Work function, surface energy, density of states near the Fermi level and mean nearest-neighbour distance of films with (010) faces

Here we turn to 12 films with (010) faces. Their work function, surface energy, density of states near the Fermi level and mean nearest-neighbour distance, as calculated with PBE in Quantum ESPRESSO 7.5, are listed in the table that follows.

| crystal | crystal structure | film | work function (eV) | surface energy (J/m²) | DOS within 0.2 eV of the Fermi level (states/eV per atom) | mean nearest-neighbour distance (Å) |
|---|---|---|---|---|---|---|
| InSb(010) | Pmmn | 12.2 Å | 4.21 | 0.245 | 0.6 | 2.975 |
| Te(010) | Pm-3m | 13.7 Å | 4.69 | 0.247 | 0.7 | 3.103 |
| ZrTi2N3(010) | Immm | 4.4 Å | 2.62 | 1.283 | 0.5 | 2.096 |
| Ta2NbC3(010) | Immm | 6.7 Å | 3.49 | 1.514 | 0.4 | 2.164 |
| NiSi(010) | Pmmn | 11.4 Å | 4.89 | 1.606 | 0.4 | 2.329 |
| Hf2Nb3(010) | Fmmm | 4.9 Å | 4.34 | 1.742 | 1.5 | 2.765 |
| Ni2SiGe(010) | Pmc2_1 | 5.7 Å | 4.40 | 1.857 | 0.6 | 2.283 |
| Zr2HfAl3Ni3(010) | Amm2 | 11.9 Å | 3.72 | 2.102 | 0.7 | 2.554 |
| NbW2Mo2(010) | Cm | 4.5 Å | 4.42 | 2.846 | 1.2 | 2.583 |
| ZrTiW2C4(010) | C2/m | 4.7 Å | 4.05 | 2.980 | 0.5 | 2.109 |
| Zr3Ti2VC6(010) | C2/m | 9.6 Å | 3.17 | 3.085 | 0.3 | 2.083 |
| W4Mo(010) | Fmmm | 6.8 Å | 4.83 | 3.241 | 0.9 | 2.691 |

The mean nearest-neighbour distance is largest for Te(010), where it reaches 3.103 Å, and smallest for Zr3Ti2VC6(010), where it comes to 2.083 Å. On the whole, crystals with a larger mean nearest-neighbour distance also tend to have a higher density of states near the Fermi level, although the trend is not without exceptions. The tendency does not hold for InSb(010) and NbW2Mo2(010). With a larger mean nearest-neighbour distance (2.975 Å against 2.583 Å), InSb(010) still has a lower density of states near the Fermi level (0.6 states/eV per atom against 1.2 states/eV per atom). Another case of this kind is Te(010) set beside Hf2Nb3(010): the mean nearest-neighbour distance of Te(010) is larger (3.103 Å versus 2.765 Å), whereas its density of states near the Fermi level is lower, 0.7 states/eV per atom against 1.5 states/eV per atom for Hf2Nb3(010). With 2.554 Å and 2.583 Å, Zr2HfAl3Ni3(010) and NbW2Mo2(010) hardly differ in mean nearest-neighbour distance, and yet the density of states near the Fermi level of Zr2HfAl3Ni3(010), 0.7 states/eV per atom, is clearly distinct from that of NbW2Mo2(010), 1.2 states/eV per atom.